### A table of sheets that contain tungsten with band gap and ionisation energy

We ran r2SCAN in GPAW 26.7.0 on 7 sheets that contain tungsten. What came out is the band gap and ionisation energy you see in the table. Before these runs, the structures had already been relaxed, using rev-vdW-DF2.

```
crystal	form	band gap (eV)	ionisation energy (eV)
WTeSe	4 layers	0.394	3.59
WMoTe2Se2	2 layers	1.133	5.02
WS2	2 layers	1.570	5.53
WO2	single layer	1.543	6.66
WSe2	turned 180°, Se over Se	1.657	5.29
WTe2	2 layers	1.132	4.75
WMoTe4	single layer	1.200	4.91
```

The ionisation energy runs from 3.59 eV for WTeSe up to 6.66 eV for WO2. Put the ionisation energy next to the band gap. Mostly, when one goes up, so does the other. Here's an exception. The ionisation energy of WO2, 6.66 eV, is higher than the 5.29 eV of WSe2. Even so, the band gap of WO2 is smaller: 1.543 eV, where WSe2 has 1.657 eV. There are 4 crystals here that contain tellurium. On average their ionisation energy is 4.57 eV, against 5.83 eV for the remaining ones.